Below are the surface energy and mean nearest-neighbour distance of 11 films that contain oxygen, as calculated using PET-OMat-S in UPET 0.3.1.

| crystal | crystal structure | film | surface energy (J/m²) | mean nearest-neighbour distance (Å) |
|---|---|---|---|---|
| SiO2(0001) | P3_121 | 9.1 Å | 2.238 | 1.5983 |
| KAlMo2O8(10-10) | P-3m1 | 9.7 Å | 1.802 | 1.8156 |
| LaVO4(110) | I4_1/amd | 7.9 Å | 0.615 | 1.8602 |
| CdTiO3(10-11) | R-3 | 4.3 Å | 0.829 | 1.8951 |
| ZrTiO4(001) | P2/c | 7.7 Å | 0.963 | 1.9385 |
| ZnO(110) | rock salt | 6.1 Å | 1.286 | 2.0235 |
| HfSnO4(010) | Cmmm | 13.8 Å | 1.099 | 2.0351 |
| YOF(100) | P4/nmm | 7.6 Å | 0.893 | 2.1918 |
| Ba2CuO3(001) | Immm | 13.0 Å | 0.366 | 2.2179 |
| Bi2SeO2(101) | I4/mmm | 11.2 Å | 0.367 | 2.3784 |
| Sr2Ca2Bi2O(100) | Imm2 | 9.6 Å | 0.562 | 2.7422 |

- At the top of the range for mean nearest-neighbour distance is Sr2Ca2Bi2O(100), with 2.7422 Å. At the bottom is SiO2(0001), with 1.5983 Å.
- Crystals whose surface energy is higher mostly show a smaller mean nearest-neighbour distance.
- HfSnO4(010) and LaVO4(110) are an exception: the surface energy of HfSnO4(010) is higher (1.099 J/m² against 0.615 J/m²), but its mean nearest-neighbour distance of 2.0351 Å is larger than that of LaVO4(110) (1.8602 Å).